The table lists the Fermi velocity, Poisson's ratio and density of states near the Fermi level of 13 crystals of the Cu3Au type, calculated with PBEsol in VASP. Unlike the other columns, the mean atomic mass is derived from the formula rather than calculated.

```
crystal,mean atomic mass (u),mean Fermi velocity (×10⁵ m/s),Poisson's ratio,DOS within 0.2 eV of the Fermi level (states/eV per atom)
MnAl3,34,4.282,0.2465,0.52
PdRu3,102,5.194,0.2592,1.16
TiIr3,156,4.857,0.2598,0.68
TaZn3,94,5.945,0.2671,0.31
Mg3Al,25,10.079,0.2753,0.40
VRu3,89,4.460,0.2877,1.16
ScPt3,158,3.917,0.2945,0.67
Fe3Mo,66,3.151,0.3014,1.10
YNi3,66,2.101,0.3091,1.07
LaHg3,185,3.874,0.3721,1.10
MgGa3,58,12.217,0.3820,0.35
HgPd3,130,3.524,0.3915,0.99
AlAu3,154,10.842,0.4235,0.32
```

The Poisson's ratio is highest for AlAu3 (0.4235) and lowest for MnAl3 (0.2465). Across these crystals, the mean atomic mass does not follow the Poisson's ratio in any clear way.